# Crystals of three elements: effective electron mass and minimum direct gap

Calculations with WC in GPAW gave effective electron mass and minimum direct gap for 6 crystals of three elements. The results are listed below. The crystal structures were relaxed beforehand with LDA, a different method. The mean atomic mass follows directly from the formula. It was not calculated.

| crystal | structure | mean atomic mass (u) | electron mass (mₑ) | minimum direct gap (eV) |
|---|---|---|---|---|
| Si2CO6 | C2 | 18.24 | 0.8 | 6.62 |
| Si3GeO8 | C2 | 23.74 | 0.6 | 5.02 |
| Li2SeO3 | Cc | 23.47 | 1.1 | 3.98 |
| Li2TeO3 | Cc | 31.58 | 0.9 | 3.07 |
| TiGe3C4 | P3m1 | 39.23 | 0.5 | 1.47 |
| Zn2TeSe | P3m1 | 84.33 | 0.1 | 0.52 |

The minimum direct gap is largest for Si2CO6 (6.62 eV) and smallest for Zn2TeSe (0.52 eV). Sorted by minimum direct gap, the crystals show a mostly falling mean atomic mass. A crystal with a larger minimum direct gap usually has a lower mean atomic mass. Si3GeO8 does not follow this. Its minimum direct gap is larger than that of Li2SeO3, 5.02 eV against 3.98 eV. Yet its mean atomic mass is higher: 23.74 u against 23.47 u.